### Lattice parameter a, density and transverse speed of sound of selected crystals of space group Pa-3

For 6 crystals of space group Pa-3 I calculated lattice parameter a, density and transverse speed of sound with r2SCAN. The runs were done in GPAW, and the results are in the table. Mean atomic mass is fixed by composition and is listed for reference, not as a result.

| crystal | mean atomic mass (u) | a (Å) | density (g/cm³) | transverse speed of sound (km/s) |
|---|---|---|---|---|
| PtTe2 | 150 | 6.64 | 10.206 | 1.659 |
| PdTe2 | 121 | 6.66 | 8.133 | 1.665 |
| PtAs2 | 115 | 6.01 | 10.563 | 3.062 |
| PtP2 | 86 | 5.73 | 9.079 | 3.809 |
| PdAs2 | 85 | 6.03 | 7.762 | 2.854 |
| GaP | 50 | 6.72 | 4.414 | 3.765 |

Transverse speed of sound ranges from 1.659 km/s for PtTe2 to 3.809 km/s for PtP2. Crystals with a higher mean atomic mass tend to have a lower transverse speed of sound, though not without exceptions. Compare PtAs2 with PdAs2: mean atomic mass 115 u against 85 u, so PtAs2 has the higher mean atomic mass. Its transverse speed of sound, 3.062 km/s, is still higher than the 2.854 km/s of PdAs2. PtP2 and PdAs2 have nearly the same mean atomic mass (86 u and 85 u) but clearly different transverse speed of sound (3.809 km/s and 2.854 km/s).